Calculated mean nearest-neighbour distance and minimum direct gap across films with (001) faces

For 15 films with (001) faces, the table gives the mean nearest-neighbour distance and minimum direct gap that VASP 6.6.1 yields at the PBEsol level.

\begin{tabular}{lrrrr}
\hline
crystal & crystal structure & film & mean nearest-neighbour distance (Å) & minimum direct gap (eV) \\
\hline
Al2Si2O7(001) & C2/c & 8.8 Å & 1.643 & 4.805 \\
Si5S2O8(001) & – & 9 Å, S at the surface & 1.662 & 2.922 \\
LiAlO2(001) & P4\_12\_12 & 14.1 Å & 1.779 & 3.874 \\
ZrGeO4(001) & I4\_1/a & 10.5 Å & 1.835 & 3.904 \\
HfTiO4(001) & C2/m & 19.4 Å & 1.896 & 3.237 \\
Ta3N5(001) & – & 10 Å, Ta at the surface & 1.950 & 1.326 \\
LaNbO4(001) & I4\_1/a & 11.5 Å & 1.952 & 3.964 \\
LiMgN(001) & Pnma & 10.0 Å & 2.012 & 0.549 \\
Cu2S(001) & – & 8 Å, Cu at the surface & 2.202 & 1.310 \\
SrO(001) & rock salt & 7.7 Å & 2.511 & 2.467 \\
BaZrS3(001) & Pnma & 3.5 Å & 2.564 & 0.645 \\
AgCl(001) & rock salt & 5.4 Å & 2.660 & 2.146 \\
RbF(001) & rock salt & 8.4 Å & 2.779 & 5.022 \\
NaMgAs(001) & P4/nmm & 14.2 Å & 2.824 & 1.049 \\
CsCl(001) & rock salt & 10.3 Å & 3.419 & 4.735 \\
\hline
\end{tabular}

In this table, the minimum direct gap and the mean nearest-neighbour distance show no clear relation. At 5.022 eV, the minimum direct gap of RbF(001) exceeds that of every other crystal here, and at 0.549 eV, the minimum direct gap of LiMgN(001) falls below all the rest.